**The band gap, ionisation energy and electron affinity of films with (100) faces that contain oxygen**

For this part of the work we calculated the band gap, ionisation energy and electron affinity of 8 films with (100) faces that contain oxygen, using HSEsol as implemented in the unnamed plane-wave code, and the results are collected in the table below. The geometries entering these calculations come from an earlier relaxation with PBEsol.

```
crystal               crystal structure                     film  band gap (eV)  ionisation energy (eV)  electron affinity (eV)
SiGeN2O(100)                       P2_1                   19.2 Å           4.53                    7.74                   3.217
SnSiO4(100)                         I-4                   10.5 Å           4.29                    9.29                   4.997
HgSO4(100)                       Pmn2_1                   16.4 Å           3.10                    8.73                   5.627
Sr2Fe2Se2OF2(100)                I4/mmm                    4.0 Å           1.77                    5.15                   3.379
Ba2SnPbO6(100)                        –    9 Å, O at the surface           1.70                    6.96                   5.252
Hf2Ti2TeO7(100)                       –  12 Å, Te at the surface           1.24                    5.44                   4.204
Ba6Sn3Pb3S4O14(100)                   –    9 Å, S at the surface           1.00                    7.29                   6.283
Ba6Sn3Pb3Se4O14(100)                  –   9 Å, Se at the surface           0.63                    6.89                   6.265
```

Of all the entries, SiGeN2O(100) shows the largest band gap, namely 4.53 eV, and Ba6Sn3Pb3Se4O14(100) the smallest, namely 0.63 eV. As the electron affinity becomes larger, the band gap generally becomes smaller, though a few crystals may depart from this pattern.

This tendency does not hold everywhere. HgSO4(100) has a larger electron affinity than Hf2Ti2TeO7(100) (5.627 eV against 4.204 eV), yet its band gap of 3.10 eV is larger than the 1.24 eV of Hf2Ti2TeO7(100). The 3 crystals that contain lead have a mean band gap of 1.11 eV, against 2.99 eV for the remaining ones.